### Crystals of space group Amm2: formation energy and density from calculation

Listed here are 11 crystals of space group Amm2 together with their formation energy and density, which were obtained from PBEsol calculations in VASP 6.6.1.

```
crystal      formation energy (eV/atom)  density (g/cm³)
Cu5RhMo2                          0.245             10.0
Co5Pd                             0.055              9.9
Ga5Ag3                           -0.009              8.3
Cr3Pt2Re3                        -0.120             16.9
Hg4TeSeS2                        -0.150              7.8
Sc3Cd2AgSn3                      -0.410              7.0
InBi3Se2O4                       -1.042              9.0
Zr3HfSe8                         -1.085              6.5
ZnAl4CdO8                        -2.509              5.4
Zr2AlTlO6                        -2.678              4.8
KZr2AlO6                         -2.885              3.2
```

Across the table, the density ranges from 3.2 g/cm³ for KZr2AlO6 to 16.9 g/cm³ for Cr3Pt2Re3. In most cases, a higher density goes together with a higher formation energy. An exception is Cr3Pt2Re3: its density (16.9 g/cm³) is higher than that of Co5Pd (9.9 g/cm³), yet its formation energy, -0.120 eV/atom, is lower than that of Co5Pd (0.055 eV/atom).